## Results for crystals that contain copper: density and volume per atom

Calculations with PET-OMat-S, performed in UPET, provide the density and volume per atom of the 8 crystals that contain copper tabulated below. These calculations do not establish that each of the crystals can be prepared, and some have so far been described only on paper.

| crystal | structure | density (g/cm³) | volume per atom (Å³) |
|---|---|---|---|
| Zn7Cu3 | C2 | 7.921 | 13.59 |
| MnCu2SnSe2S2 | Fmm2 | 4.870 | 22.28 |
| Cu2Se | Pn-3m | 4.845 | 23.54 |
| KCuTeN2 | P-4m2 | 4.315 | 19.88 |
| NbCu | WC type | 8.344 | 15.57 |
| Cu5AgPtIr | Pmm2 | 12.587 | 13.41 |
| Cs3Cu8Se6 | C2/m | 5.895 | 22.88 |
| Al2CuRh | P4/mmm | 6.805 | 13.45 |

The crystals Cu5AgPtIr and KCuTeN2 mark the two ends of the range in density, with 12.587 g/cm³ and 4.315 g/cm³, respectively. Crystals with a larger volume per atom tend to have a lower density, although the relation is not strict. Against this tendency, NbCu has a larger volume per atom than Al2CuRh (15.57 Å³ and 13.45 Å³) but a higher density (8.344 g/cm³ and 6.805 g/cm³). NbCu is denser than Al2CuRh even though its volume per atom is larger. The reason is that its atoms are heavier on average, 78.23 u against 55.10 u, and density is the mean atomic mass divided by the volume per atom.